### Computed gap between filled and empty levels, distance to the site's neighbours and change in volume per atom for tungsten-doped crystals

This table gathers gap between filled and empty levels, distance to the site's neighbours and change in volume per atom for 7 tungsten-doped crystals. All of them came from rev-vdW-DF2 calculations run in VASP 6.6.1.

```
crystal   crystal structure                                                             defect  gap between filled and empty levels (eV)  mean distance to neighbours (Å)  change in volume (%)
ZrSe2             CdI2 type                                          W-doped, cell of 27 atoms                                     0.000                           2.5939                 -3.10
SnSe2             CdI2 type                                          W-doped, cell of 27 atoms                                     0.000                           2.5476                 -1.70
MoTe2              P6_3/mmc  W-doped, +1% biaxial strain in the (0001) plane, cell of 24 atoms                                     0.667                           2.7408                  0.02
Mo4Se7S                P3m1                                          W-doped, cell of 36 atoms                                     0.654                           2.5387                  0.06
Mo4Se5S3               P3m1                                          W-doped, cell of 36 atoms                                     0.308                           2.4791                  0.06
MoSe2              P6_3/mmc                                          W-doped, cell of 24 atoms                                     0.819                           2.5416                  0.10
Mo2SeS3                Imm2                                          W-doped, cell of 24 atoms                                     0.833                           2.4871                  0.15
```

The gap between filled and empty levels and the change in volume per atom tended to go up together in this table. A counterexample came from W-doped MoTe2 and W-doped Mo4Se5S3: with 0.667 eV the gap between filled and empty levels of W-doped MoTe2 was larger than the 0.308 eV of W-doped Mo4Se5S3, but its change in volume per atom of 0.02 % was smaller than 0.06 %.